Overview of minimum optical phonon frequency, mean nearest-neighbour distance, Poisson's ratio and estimated Vickers hardness in crystals that contain gallium

Here you will find 13 crystals that contain gallium together with their minimum optical phonon frequency, mean nearest-neighbour distance, Poisson's ratio and estimated Vickers hardness. Every value comes from a MACE-MPA-0 calculation run in MACE.

| crystal | structure | min. optical phonon at Γ (cm⁻¹) | mean nearest-neighbour distance (Å) | Poisson's ratio | estimated Vickers hardness (GPa) |
|---|---|---|---|---|---|
| GaIn3Sb4 | Cm | 37.52 | 2.78 | 0.2968 | 2.98 |
| AlGa3Sb3As | P3m1 | 39.43 | 2.61 | 0.2822 | 4.03 |
| Ga5As2P2N | R3m | 45.35 | 2.28 | 0.3254 | 4.48 |
| AlGa3Sb3As | Amm2 | 46.52 | 2.59 | 0.2816 | 3.93 |
| GaIn2As2P | Cm | 47.65 | 2.51 | 0.3114 | 3.93 |
| Ga4Sb2AsP | Cm | 50.29 | 2.48 | 0.2688 | 4.58 |
| Al2Ga3InN6 | P3m1 | 63.32 | 1.95 | 0.2644 | 13.71 |
| Al3GaSbAs3 | Pmm2 | 63.99 | 2.51 | 0.3048 | 4.52 |
| AlGa5As2P4 | Cm | 78.45 | 2.39 | 0.2778 | 6.36 |
| AlGa3PN3 | P3m1 | 78.67 | 2.00 | 0.2664 | 9.76 |
| AlGa4P5 | I-4 | 104.28 | 2.38 | 0.2847 | 6.31 |
| Ga2PN | P-4m2 | 108.39 | 2.13 | 0.3064 | 5.37 |
| AlGaB2N4 | P-42m | 245.89 | 1.71 | 0.2507 | 20.72 |

The Poisson's ratio spans from 0.2507 for AlGaB2N4 up to 0.3254 for Ga5As2P2N. As a rule of thumb for this set, the higher the estimated Vickers hardness, the lower the Poisson's ratio, with some exceptions. One exception is Ga2PN. Its estimated Vickers hardness is higher than that of AlGa3Sb3As (Amm2) (5.37 GPa against 3.93 GPa), yet its Poisson's ratio is higher (0.3064 against 0.2816). A further case is Ga5As2P2N compared with GaIn3Sb4. Here Ga5As2P2N has the higher estimated Vickers hardness, 4.48 GPa against 2.98 GPa, and still its Poisson's ratio (0.3254) is higher than that of GaIn3Sb4 (0.2968).